### Calculated volume per atom, density and formation energy across crystals of two elements

The table lists 9 crystals of two elements. For each one it gives the volume per atom, density and formation energy. All values were calculated with PET-OMat-S in UPET.

| crystal | structure | volume per atom (Å³) | density (g/cm³) | formation energy (eV/atom) |
|---|---|---|---|---|
| CaSn | Cmcm | 30.798 | 4.281 | -0.657 |
| NbP | zinc blende | 21.848 | 4.708 | -0.069 |
| ZrTa | CsCl type | 20.397 | 11.079 | 0.199 |
| AlAg | P4/nmm | 16.990 | 6.590 | -0.063 |
| Li2S | P6_3/mmc | 15.703 | 1.619 | -1.187 |
| ReMo | R-3m | 15.451 | 15.162 | 0.205 |
| NiPd | R-3m | 13.255 | 10.342 | 0.054 |
| FePt | C2/m | 12.982 | 16.049 | -0.189 |
| Cu5Pt | Pmmm | 12.547 | 11.311 | -0.064 |

The volume per atom ranges from 12.547 Å³ for Cu5Pt up to 30.798 Å³ for CaSn. As a rule, the density goes down as the volume per atom goes up. It is a tendency, not a law.

Not every crystal fits. NbP has a larger volume per atom than Li2S, 21.848 Å³ against 15.703 Å³. Yet its density is higher, 4.708 g/cm³ against 1.619 g/cm³. NbP has the larger volume per atom, but it is still denser than Li2S. Density is the mean atomic mass over the volume per atom. The mean atomic mass of NbP is 61.94 u, and that of Li2S is 15.31 u. The heavier atoms decide the matter. Li2S and ReMo nearly match in volume per atom (15.703 Å³ and 15.451 Å³). Their density values, 1.619 g/cm³ and 15.162 g/cm³, are far apart.